The maximum gap near the Fermi level and maximum atomic spin moment of 8 point defects in crystals that contain vanadium are given in the table. All of them were obtained from calculations with r2SCAN in VASP 6.6.1.

\begin{tabular}{lrrrr}
\hline
crystal & crystal structure & defect & max. gap near the Fermi level (eV) & max. spin moment of an atom (μB) \\
\hline
Sr3V2O8 & R-3m & Hf-doped, cell of 26 atoms & 3.6 & 0.221 \\
YVO4 & I4\_1/a & Ti-doped, cell of 24 atoms & 2.9 & 0.176 \\
ScVO4 & I4\_1/a & 10\% Pb & 2.6 & 0.102 \\
NbVMoO8 & Cm & 6.25\% F & 1.6 & 0.882 \\
V2O5 & C2/c & Mo-doped, cell of 42 atoms & 1.5 & 0.471 \\
TaNbV2O10 & Pm & 5\% N & 0.7 & 0.578 \\
HfTi2VO8 & Pm & Hf-on-Ti antisite (site 2 of 2), cell of 24 atoms & 0.8 & 1.010 \\
Mg2VBr6 & P-31m & 16.7\% Se & 0.9 & 2.281 \\
\hline
\end{tabular}

The maximum gap near the Fermi level and the maximum atomic spin moment mostly move in opposite directions here, with a larger maximum gap near the Fermi level usually meaning a smaller maximum atomic spin moment. An example that does not fit is Hf-doped Sr3V2O8, whose maximum gap near the Fermi level of 3.6 eV is larger than the 2.6 eV of ScVO4 with 10% Pb, while its maximum atomic spin moment, at 0.221 μB, is larger than the 0.102 μB of ScVO4 with 10% Pb. The maximum atomic spin moment ranges from 0.102 μB for ScVO4 with 10% Pb up to 2.281 μB for Mg2VBr6 with 16.7% Se.